This table covers 12 crystals of two elements. Its columns give the maximum zone-centre phonon frequency without LO shift and Fermi velocity. The numbers come from LDA calculations run in VASP. Note the mean atomic mass in the table. It depends only on the formula and is not a calculation result.

\begin{tabular}{lrrrr}
\hline
crystal & structure & max. phonon at Γ, no LO shift (cm⁻¹) & mean Fermi velocity (×10⁵ m/s) & mean atomic mass (u) \\
\hline
PbBi & R-3m & 78 & 13.585 & 208 \\
Al2Cu & antifluorite & 293 & 11.433 & 39 \\
ZnAg3 & Cmmm & 213 & 11.340 & 97 \\
Zn2Si & antifluorite & 257 & 10.209 & 53 \\
MgB2 & P6/mmm & 708 & 8.489 & 15 \\
Li3Ga & Fm-3m & 404 & 8.324 & 23 \\
VMo & CsCl type & 305 & 7.301 & 73 \\
Li3Mg & Fm-3m & 349 & 7.289 & 11 \\
Al3Rh & Cu3Au type & 373 & 6.334 & 46 \\
VCr & CsCl type & 331 & 5.286 & 51 \\
TiTe2 & CdI2 type & 282 & 4.615 & 101 \\
ErCd & CsCl type & 119 & 0.678 & 140 \\
\hline
\end{tabular}

The mean atomic mass and the maximum zone-centre phonon frequency without LO shift tend to move in opposite directions. Where the mean atomic mass is higher, the maximum zone-centre phonon frequency without LO shift is usually lower. A few crystals may not follow this. Be careful with this trend. For Li3Ga, the mean atomic mass is 23 u and the maximum zone-centre phonon frequency without LO shift is 404 cm⁻¹. For Li3Mg, the mean atomic mass is 11 u and the maximum zone-centre phonon frequency without LO shift is 349 cm⁻¹. Here the higher mean atomic mass comes with a maximum zone-centre phonon frequency without LO shift that is higher. VCr and Al2Cu give a further exception. Look first at the mean atomic mass. VCr has 51 u, and Al2Cu has 39 u. Now look at the maximum zone-centre phonon frequency without LO shift. VCr has 331 cm⁻¹, and Al2Cu has 293 cm⁻¹. So the maximum zone-centre phonon frequency without LO shift of VCr is higher, even though its mean atomic mass is higher. The maximum zone-centre phonon frequency without LO shift is highest for MgB2. Its value is 708 cm⁻¹. The maximum zone-centre phonon frequency without LO shift is lowest for PbBi. Its value is 78 cm⁻¹.